Crystals that contain mercury: calculated effective electron mass, formation energy, band gap and volume per atom

This table holds calculated values, not measured ones: the effective electron mass, formation energy, band gap and volume per atom of 17 crystals that contain mercury, obtained with WC in SIESTA.

| crystal | structure | electron mass (mₑ) | formation energy (eV/atom) | band gap (eV) | volume per atom (Å³) |
|---|---|---|---|---|---|
| Mn3Hg2O8 | C2/m | 1.487 | -1.57 | 0.6 | 11.44 |
| Mg3HgF8 | C2/m | 0.595 | -3.10 | 3.5 | 12.44 |
| ZrHgN2 | R-3m | 0.165 | -0.76 | 0.5 | 13.24 |
| MgHgO2 | R-3m | 0.420 | -1.64 | 1.7 | 13.42 |
| Be3HgSeS3 | P3m1 | 0.291 | -0.70 | 1.2 | 17.26 |
| MgHgSi2S5O | P1 | 0.193 | -0.90 | 0.7 | 17.49 |
| ZnHgS2 | P6_3mc | 0.073 | -0.53 | 0.5 | 22.53 |
| Zn4Hg4Se3S5 | Cm | 0.074 | -0.56 | 0.6 | 23.15 |
| ZnCd2HgS4 | P1 | 0.110 | -0.67 | 1.0 | 23.18 |
| ZnCd2HgS4 | Cm | 0.109 | -0.67 | 1.0 | 23.21 |
| Mg3HgSeS3 | P3m1 | 0.168 | -1.12 | 1.4 | 24.62 |
| Mg3Hg2SeS4 | R3m | 0.096 | -0.96 | 0.3 | 25.02 |
| HgSO4 | F-43m | 0.441 | -0.76 | 1.8 | 25.51 |
| Cd3HgSeS3 | P3m1 | 0.063 | -0.54 | 0.5 | 25.98 |
| Na4HgAs2 | R-3m | 0.168 | -0.42 | 0.5 | 27.87 |
| Na4HgSb2 | R-3m | 0.166 | -0.36 | 0.7 | 33.04 |
| MgHgTe2 | P3m1 | 0.051 | -0.48 | 0.5 | 34.84 |

As a tendency, the band gap and the effective electron mass rise together in this table. The tendency does not hold for Mg3HgSeS3 and Mn3Hg2O8. The band gap of Mg3HgSeS3 is 1.4 eV and that of Mn3Hg2O8 is 0.6 eV, but the effective electron mass of Mg3HgSeS3, 0.168 mₑ, is smaller than the 1.487 mₑ of Mn3Hg2O8. Of the crystals in the table, 4 contain oxygen. Their mean effective electron mass is 0.635 mₑ, while the others average 0.164 mₑ. The effective electron mass ranges from 0.051 mₑ for MgHgTe2 to 1.487 mₑ for Mn3Hg2O8. I expect the band gaps from WC to be smaller than measured ones, as they usually are.